Using GPAW with PBEsol, we obtained the surface energy and work function of 10 films that contain germanium, listed in the table below.

| crystal | crystal structure | film | surface energy (J/m²) | work function (eV) |
|---|---|---|---|---|
| WSiGe(100) | Cmcm | 6.9 Å | 2.197 | 4.415 |
| Ti2SiGe(010) | C2/m | 5.5 Å | 1.814 | 4.116 |
| Ti2SiGe3(100) | C2 | 8.6 Å | 1.658 | 4.272 |
| HfGe2(001) | Cmcm | 3.8 Å | 1.456 | 4.443 |
| CoNiSi2Ge2(11-20) | R-3m | 7.7 Å | 1.434 | 4.925 |
| Pd2SiGe(100) | Pmn2_1 | 5.1 Å | 1.387 | 4.607 |
| LaIrGe3(100) | I4mm | 8.8 Å | 1.160 | 4.188 |
| NiRuGe2(110) | P4/mmm | 4.3 Å | 1.054 | 4.870 |
| SiGeSn2(010) | Cm | 11.0 Å | 0.595 | 4.144 |
| GeSn2Pb(11-20) | P3m1 | 9.0 Å | 0.374 | 4.006 |

At the top of the work function range stands CoNiSi2Ge2(11-20) with 4.925 eV. At the bottom stands GeSn2Pb(11-20) with 4.006 eV. Across the table, the surface energy and the work function vary without a clear connection.